Crystals of space group P6/mmm: volume per atom and density

For 16 crystals of space group P6/mmm, the volume per atom and density were calculated with PBE, using the unnamed plane-wave code, and the results are collected in the following table. Unlike the other quantities, the mean atomic mass is not calculated but derived from the chemical formula.

```
crystal	volume per atom (Å³)	mean atomic mass (u)	density (g/cm³)
InW4	24.59	170.04	11.48
PtSe2	18.64	117.67	10.48
CsRu4	26.47	107.44	6.74
Hf2SeS3	32.83	88.69	4.49
GaMo2	15.90	87.21	9.11
CuMo2	14.99	85.15	9.43
Ga3BSb2	21.08	77.25	6.09
RbZn2	32.11	72.08	3.73
BeRe2O3	10.68	71.57	11.13
Cu4WS4	20.78	62.92	5.03
HfSi4	23.88	58.17	4.04
YN	16.11	51.46	5.30
SbP5	17.59	46.10	4.35
B6I	17.74	27.39	2.56
SiB5	8.23	13.69	2.76
Li3C8	7.31	10.63	2.41
```

- At the extremes of the table are InW4, whose density of 11.48 g/cm³ is the highest density listed, and Li3C8, whose density of 2.41 g/cm³ is the lowest density.
- A higher density is, for the most part, accompanied by a higher mean atomic mass.
- BeRe2O3 departs from this tendency. Its density is higher than that of Hf2SeS3 (11.13 g/cm³ against 4.49 g/cm³), yet its mean atomic mass is lower (71.57 u against 88.69 u).
- Density is the mean atomic mass divided by the volume per atom. For Hf2SeS3, the volume per atom is 32.83 Å³, against 10.68 Å³ for BeRe2O3, and this larger volume more than offsets its heavier atoms. That is why Hf2SeS3 is the less dense crystal.
- The comparison of YN with RbZn2 likewise departs from the trend. Here YN exhibits the higher density (5.30 g/cm³ versus 3.73 g/cm³), yet its mean atomic mass of 51.46 u is lower than the 72.08 u found for RbZn2.
- RbZn2 has the heavier atoms yet the lower density. This is explained by its volume per atom, 32.11 Å³ as opposed to 16.11 Å³ for YN, since density is simply the mean atomic mass over the volume per atom.
- The mean density is 3.80 g/cm³ among the 3 crystals that contain boron and 6.75 g/cm³ among those that do not.